## Computed band gap and electronic permittivity for crystals that contain chlorine

The table lists band gap and electronic permittivity for 6 crystals that contain chlorine, calculated with LDA in Quantum ESPRESSO. Geometry came from a prior PBE+D3(BJ) relaxation. Atomic masses were taken from the formulas. They are not calculation output.

```
crystal  structure  band gap (eV)  mean atomic mass (u)  electronic relative permittivity
ZrPCl         P3m1          1.659                  52.5                              10.4
ZrNCl         R-3m          1.700                  46.9                               5.7
SrHCl       P4/nmm          3.701                  41.4                               3.7
ZnCl2         R-3m          3.885                  45.4                               3.7
CdCl2         R-3m          3.101                  61.1                               3.6
AlCl3         C2/m          4.851                  33.3                               3.2
```

The table shows band gap falling as electronic permittivity rises. Crystals with a higher electronic permittivity mostly have a smaller band gap. Compare ZnCl2 and CdCl2: electronic permittivity is 3.7 and 3.6, band gap is 3.885 eV and 3.101 eV. So ZnCl2 has the higher electronic permittivity but the larger band gap. AlCl3 has the largest band gap, 4.851 eV. ZrPCl has the smallest, 1.659 eV.